The table covers 6 sheets that contain germanium. Their ionisation energy and band gap were not measured but calculated, using r2SCAN as implemented in VASP. All crystal structures came from an earlier relaxation with PBE+D3(BJ).

```
crystal           form  ionisation energy (eV)  band gap (eV)
GePbAs2       2 layers                    4.88            0.3
GeSn2Se6      2 layers                    6.11            0.6
MgGeBr6       2 layers                    7.43            1.8
GeSnS4        2 layers                    6.75            1.1
CrGeTe3   single layer                    5.02            0.5
GeS2          2 layers                    5.90            1.7
```

A larger band gap tended to go with a higher ionisation energy in this table. GeS2 and GeSn2Se6 did not fit this. The band gap of GeS2 was larger (1.7 eV against 0.6 eV), but its ionisation energy, 5.90 eV, was lower than the 6.11 eV of GeSn2Se6.